Below are minimum direct gap and formation energy of 7 crystals of space group R-3m, calculated with PBEsol using VASP. The mean atomic mass column is taken from the formula, not calculated.

```
crystal      minimum direct gap (eV)  formation energy (eV/atom)  mean atomic mass (u)
Mg4SnSe3S2                     1.633                     −1.1400                  51.7
Zr2Hf2GeO10                    2.421                     −3.0656                  51.5
Ga3In2N5                       0.776                      0.0039                  50.9
Li3AgF4                        2.385                     −2.4450                  25.6
Mg4ZnO5                        3.379                     −2.5368                  24.3
Na4TiSiF12                     5.005                     −3.0797                  22.0
B6P                            2.422                     −0.2895                  13.7
```

Na4TiSiF12 tops the table in minimum direct gap with 5.005 eV, while Ga3In2N5 sits at the bottom with 0.776 eV. A larger minimum direct gap usually goes with a lower mean atomic mass. Compare Mg4SnSe3S2 and Ga3In2N5: the minimum direct gap of Mg4SnSe3S2 is larger (1.633 eV against 0.776 eV), while its mean atomic mass is higher (51.7 u against 50.9 u). The minimum direct gap of Zr2Hf2GeO10 and Li3AgF4 is nearly the same, 2.421 eV vs 2.385 eV, while the mean atomic mass is 51.5 u vs 25.6 u.